The table below contains 11 point defects in crystals that contain potassium. For each of them it gives the substitution energy, change in volume per atom, maximum gap near the Fermi level and distance to the site's neighbours, which were calculated with r2SCAN using VASP.

| crystal | crystal structure | defect | substitution energy (eV) | change in volume (%) | max. gap near the Fermi level (eV) | mean distance to neighbours (Å) |
|---|---|---|---|---|---|---|
| KGa3 | F222 | Hg-doped, cell of 24 atoms | 0.321 | 1.3 | 0.237 | 2.7898 |
| KS | P-62m | P-doped, cell of 36 atoms | 1.960 | 0.8 | 0.955 | 2.1106 |
| KNiF3 | cubic perovskite | Sr-doped, cell of 30 atoms | −0.993 | 2.1 | 2.719 | 2.7413 |
| KLaSiS4 | P2_1/m | Y-doped, cell of 28 atoms | 0.465 | −1.0 | 3.074 | 2.8093 |
| KPTeH2O3 | Cm | Ge-doped, cell of 32 atoms | 1.639 | 2.1 | 3.089 | 1.7972 |
| KH | rock salt | Cs-doped, cell of 32 atoms | 0.276 | 2.9 | 3.586 | 3.0073 |
| K2CdSe2O6 | R-3m | Bi-doped, cell of 44 atoms | 2.224 | 2.5 | 3.623 | 2.0028 |
| KBrO3 | R3m | Rb-doped, cell of 35 atoms | −0.050 | 0.9 | 4.093 | 3.0773 |
| KLaHf2O6 | I-42m | Na-doped, cell of 40 atoms | 0.231 | −0.6 | 4.590 | 3.1280 |
| KBr | CsCl type | Cl-doped, cell of 32 atoms | −0.241 | −0.9 | 4.813 | 3.3868 |
| KHF2 | I4/mcm | Rb-doped, cell of 32 atoms | 0.101 | 2.1 | 7.958 | 2.8242 |

- The substitution energy ranges from −0.993 eV for Sr-doped KNiF3 to 2.224 eV for Bi-doped K2CdSe2O6.
- There is a tendency, with some exceptions, for the distance to the site's neighbours to be smaller in crystals where the substitution energy is higher.
- Cs-doped KH and Sr-doped KNiF3 go against this tendency. The substitution energy of Cs-doped KH (0.276 eV) is higher than that of Sr-doped KNiF3 (−0.993 eV), yet its distance to the site's neighbours (3.0073 Å) is larger than the distance to the site's neighbours of Sr-doped KNiF3 (2.7413 Å).

For all defects, the charge is zero and the energy is based on exchanging atoms with the pure elements.